Included here are 9 crystals that contain silicon, each with its mean nearest-neighbour distance, formation energy and density. The calculations were carried out in the unnamed plane-wave code at the r2SCAN+rVV10 level.

| crystal | mean nearest-neighbour distance (Å) | formation energy (eV/atom) | density (g/cm³) |
|---|---|---|---|
| BaSrSi4 (P-3m1) | 2.692 | -0.45 | 3.859 |
| AlSiTe3 (P-31m) | 2.530 | -0.33 | 4.986 |
| Co3RuSi8 (C2/m) | 2.302 | -0.38 | 5.340 |
| SiSn3C2 (P3m1) | 2.124 | 0.46 | 6.016 |
| CoNiPdIrSi8 (R3m) | 2.346 | -0.38 | 6.332 |
| CuPdSiGe3 (R3m) | 2.474 | 0.04 | 6.861 |
| NiRuSi2 (Pmn2_1) | 2.329 | -0.60 | 7.083 |
| ZrWSi2 (P-6m2) | 2.455 | -0.21 | 7.990 |
| PtIr3Si3Ge (Pm) | 2.401 | -0.67 | 13.162 |

Across the set, density ranges from 3.859 g/cm³ for BaSrSi4 to 13.162 g/cm³ for PtIr3Si3Ge. There is no discernible trend connecting density with mean nearest-neighbour distance in this set. Please bear in mind that some of these crystals exist only on paper, and calculations like these do not show which can be made.